The following table holds calculated values. It gives the work function and maximum atomic spin moment for 10 films with (010) faces. The calculations used LDA in SIESTA. The structures used here were not relaxed with the same method. Their relaxation had been done with PBE.

| crystal | crystal structure | film | work function (eV) | max. spin moment of an atom (μB) |
|---|---|---|---|---|
| Fe2CoPt(010) | Immm | 6.4 Å | 5.1 | 2.956 |
| VBiN2F2(010) | Cmmm | 11.3 Å | 5.0 | 0.952 |
| Li2CrO3(010) | Cc | 12.7 Å | 5.0 | 2.430 |
| Ni2AgAu(010) | C2/m | 5.5 Å | 4.7 | 0.606 |
| TiTaO4(010) | Cmmm | 10.2 Å | 4.6 | 0.459 |
| Nb5V2Mn3(010) | – | 11 Å, V at the surface | 4.5 | 1.451 |
| NbMn(010) | – | 11 Å, Mn at the surface | 4.4 | 1.679 |
| Ti2Ta3W5(010) | – | 12 Å, Ti at the surface | 4.3 | 0.000 |
| Fe2CoNi(010) | Cm | 6.3 Å | 4.3 | 2.991 |
| CoNiB(010) | Ima2 | 9.9 Å | 4.2 | 1.239 |

No clear link between the work function and the maximum atomic spin moment appears in this table. Consider the 3 crystals that contain cobalt. Their maximum atomic spin moment has a mean of 2.395 μB. The other crystals have a mean maximum atomic spin moment of 1.082 μB.